Calculations with UPET 0.3.1 at the PET-OMat-S level furnish the density, formation energy and volume per atom of the 11 crystals that contain platinum collected in the following table. The column giving the mean atomic mass is derived from the formula, not from the calculations.

| crystal | structure | density (g/cm³) | formation energy (eV/atom) | mean atomic mass (u) | volume per atom (Å³) |
|---|---|---|---|---|---|
| Fe2NiPtB4 | Pm | 9.8 | -0.18 | 51 | 8.690 |
| Ni3PtSi4 | R3 | 8.1 | -0.36 | 60 | 12.329 |
| Al6PtRh4Ir | P4/mmm | 9.7 | -1.03 | 80 | 13.758 |
| CoNiPdPt | Pmmm | 13.1 | -0.02 | 105 | 13.299 |
| MgPt | R-3m | 11.0 | -0.57 | 110 | 16.543 |
| MnNi2Pt3Ru2 | Cmmm | 14.6 | 0.00 | 120 | 13.629 |
| Fe2Ni2Pt5Si | P4/mmm | 14.9 | -0.20 | 123 | 13.781 |
| Ag4Pt | R-3m | 12.2 | -0.02 | 125 | 17.119 |
| Pd2Pt | Immm | 14.7 | -0.03 | 136 | 15.344 |
| MnGa2Pt4Re | R-3m | 15.6 | -0.15 | 145 | 15.435 |
| AgPt3 | Cu3Au type | 18.0 | 0.02 | 173 | 15.979 |

In most cases, the crystal with the higher density of a given pair is also the one with the higher mean atomic mass. Compare MnNi2Pt3Ru2 with Ag4Pt. With 14.6 g/cm³ against 12.2 g/cm³, MnNi2Pt3Ru2 has a higher density, yet its mean atomic mass of 120 u is lower than the 125 u of Ag4Pt. The atoms of Ag4Pt take up more room than those of MnNi2Pt3Ru2, at 17.119 Å³ per atom against 13.629 Å³. That is why Ag4Pt is the less dense of the two, even though its atoms are heavier on average.